Below are elastic constant C44, volume per atom and Young's modulus for 10 crystals of four elements. All numbers come from SevenNet-0 calculations run in SevenNet 0.13.0.

```
crystal,structure,C44 (GPa),volume per atom (Å³),Young's modulus (GPa)
ZrHfSnO6,P3m1,140.97,11.31,226
YTaSi2O8,I-4m2,74.52,11.35,219
Zr4AlGeC2,P-6m2,51.04,17.26,120
SrNb2PbO6,P4/mmm,36.81,13.72,159
ErNbInC,P6_3mc,32.53,18.34,97
AlGaBAs3,P3m1,29.55,20.00,85
Ti4V2CN,P-3m1,27.91,13.35,128
Sc2Al2SiC2,R3m,24.14,16.06,49
Ca2Eu2As2O,I4/mmm,14.42,24.04,60
Zn2Cd2SeS3,P3m1,13.42,23.92,47
```

- Of all entries, ZrHfSnO6 has the highest Young's modulus (226 GPa) and Zn2Cd2SeS3 the lowest (47 GPa).
- The Young's modulus mostly follows the elastic constant C44: the higher the one, the higher the other, with some exceptions.
- ErNbInC and Ti4V2CN go against this: ErNbInC has the higher elastic constant C44 (32.53 GPa against 27.91 GPa), yet its Young's modulus is lower, 97 GPa against 128 GPa.
- The 4 crystals that contain oxygen have a mean Young's modulus of 166 GPa. The others average 88 GPa.